Using SevenNet-l3i5 in SevenNet 0.13.0, we computed the Debye temperature, maximum zone-centre phonon frequency without LO shift and elastic constant C11 of 13 crystals of four elements. The table summarizes what came out.

<table>
<tr><th>crystal</th><th>elastic Debye temperature (K)</th><th>max. phonon at Γ, no LO shift (cm⁻¹)</th><th>C11 (GPa)</th></tr>
<tr><td>In3AgAs2Se2 (P-4m2)</td><td>194</td><td>205.2</td><td>77.55</td></tr>
<tr><td>AlTlSeS (R3m)</td><td>214</td><td>320.9</td><td>86.77</td></tr>
<tr><td>ZrNb2Co7Mo3 (R3m)</td><td>378</td><td>334.8</td><td>318.94</td></tr>
<tr><td>Al4CoNiRh2 (I4mm)</td><td>392</td><td>358.7</td><td>263.78</td></tr>
<tr><td>GaCuSO (P3m1)</td><td>257</td><td>376.3</td><td>81.50</td></tr>
<tr><td>Ba2Sc2As2C (P-6m2)</td><td>219</td><td>459.6</td><td>71.87</td></tr>
<tr><td>BeCd2Se2S (I-4m2)</td><td>230</td><td>477.3</td><td>82.92</td></tr>
<tr><td>InAg2BS4 (I-4)</td><td>228</td><td>555.5</td><td>85.12</td></tr>
<tr><td>La2AlBiO6 (R-3)</td><td>333</td><td>580.0</td><td>222.39</td></tr>
<tr><td>TiTa3Al2C2 (P3m1)</td><td>375</td><td>630.2</td><td>252.65</td></tr>
<tr><td>LaTiAgO4 (I4mm)</td><td>338</td><td>671.1</td><td>218.25</td></tr>
<tr><td>GaInCu2O4 (P-3m1)</td><td>382</td><td>692.5</td><td>176.16</td></tr>
<tr><td>Ba2ZrTiO6 (Fm-3m)</td><td>534</td><td>755.8</td><td>279.39</td></tr>
</table>

The highest elastic constant C11 in the table belongs to ZrNb2Co7Mo3, and the lowest elastic constant C11 belongs to Ba2Sc2As2C. In most rows, a higher elastic constant C11 is paired with a higher Debye temperature. Treat this as a tendency, not a rule. When AlTlSeS and GaCuSO are compared, the tendency is reversed: AlTlSeS has the higher elastic constant C11, 86.77 GPa against 81.50 GPa, yet its Debye temperature is lower, 214 K against 257 K. Splitting the table by whether the crystals contain sulfur gives a mean elastic constant C11 of 84.08 GPa for those 4 crystals and 209.00 GPa for the rest.